Using PBEsol0 in VASP 6.6.1, we calculated the band gaps of 11 crystals that contain tellurium, and the results are listed below. Structure relaxation was done separately, with r2SCAN, ahead of the calculations reported here. For mean atomic mass, the formula is all that is needed, so this column is not a calculated property.

| crystal | mean atomic mass (u) | band gap (eV) |
|---|---|---|
| HgPbTeSe (R3m) | 153.59 | 0.948 |
| MgZn2Te3 (Cm) | 89.64 | 2.716 |
| LiAuTe4 (P2/c) | 119.05 | 1.289 |
| TaTe4 (P4/mcc) | 138.27 | 0.000 |
| Sc2TeS2 (Immm) | 56.33 | 2.203 |
| Cd5TeSe4 (I-4m2) | 100.55 | 1.767 |
| Mg4TeSe3 (Pm-3m) | 57.72 | 2.611 |
| TaNbTe8 (P422) | 129.47 | 0.000 |
| LiInTe2 (I-42d) | 94.24 | 2.774 |
| Zn5TeSe4 (I-4m2) | 77.04 | 2.563 |
| AgInTe2 (I-42d) | 119.47 | 1.423 |

Crystals with a larger band gap tend to have a lower mean atomic mass, though there are exceptions. Counterexample: LiInTe2, band gap 2.774 eV, mean atomic mass 94.24 u, against Sc2TeS2, band gap 2.203 eV, mean atomic mass 56.33 u. The band gap is larger for LiInTe2, the mean atomic mass higher.